Calculated values only: density, volume per atom and effective hole mass of 6 crystals of space group P2_1/m that contain oxygen, obtained with VASP 6.6.1 at the PBE level. Mean atomic mass follows from the chemical formula alone and is given for comparison.

| crystal | density (g/cm³) | volume per atom (Å³) | mean atomic mass (u) | hole mass (mₑ) |
|---|---|---|---|---|
| LaBO3 | 5.009 | 13.1 | 40 | 1.43 |
| Li2TaNbGe2O10 | 4.879 | 12.6 | 37 | 2.59 |
| TaVO5 | 5.576 | 13.3 | 45 | 2.52 |
| TaNbO5 | 5.952 | 14.1 | 51 | 2.45 |
| CdSnO2 | 6.084 | 18.0 | 66 | 0.89 |
| MgGeO2 | 3.799 | 14.1 | 32 | 1.07 |

Sorted by mean atomic mass, the crystals stand in exactly the same order as sorted by density. Of all entries, CdSnO2 has the highest density (6.084 g/cm³) and MgGeO2 the lowest (3.799 g/cm³).